## Calculated Young's modulus, bulk modulus, mean nearest-neighbour distance and formation energy for crystals that contain rhodium

I ran 13 crystals that contain rhodium through UPET at the PET-OMat-S level. The table gives their Young's modulus, bulk modulus, mean nearest-neighbour distance and formation energy.

```
crystal        structure  Young's modulus (GPa)  bulk modulus (GPa)  mean nearest-neighbour distance (Å)  formation energy (eV/atom)
LaGa3Rh             I4mm                   63.5                77.8                                2.631                       -0.70
Ti5Al10Rh           P4mm                  170.8               112.1                                2.752                       -0.47
AlCuRh              Pmmm                  130.5               123.7                                2.496                       -0.31
Co2NiCu8Ag4Rh       P4mm                  109.3               133.2                                2.618                        0.21
LaYGa4Rh6         P6/mmm                  186.1               141.4                                2.634                       -0.78
MnRh           CsCl type                  213.8               145.1                                2.624                       -0.22
Al2NiRh             C2/m                  132.0               148.4                                2.521                       -0.57
Al6CoRh5            Cmmm                  234.7               185.9                                2.555                       -0.99
TiNb3Al2Rh6        P-3m1                   49.4               190.3                                2.581                       -0.59
Nb3V3CoRh             R3                  216.7               198.4                                2.506                       -0.14
Co2RhRu             P3m1                  288.8               215.9                                2.516                        0.09
NiRhRu2             P3m1                  305.6               250.3                                2.584                        0.05
RhRu9              P-6m2                  419.3               289.4                                2.651                        0.00
```

The highest Young's modulus in the table belongs to RhRu9 (419.3 GPa). The lowest belongs to TiNb3Al2Rh6 (49.4 GPa). Crystals with a higher bulk modulus mostly have a higher Young's modulus as well. It's a tendency, not a rule. Ti5Al10Rh and TiNb3Al2Rh6 are a counterexample. With 190.3 GPa against 112.1 GPa, TiNb3Al2Rh6 has the higher bulk modulus. But its Young's modulus is lower: 49.4 GPa, against 170.8 GPa for Ti5Al10Rh.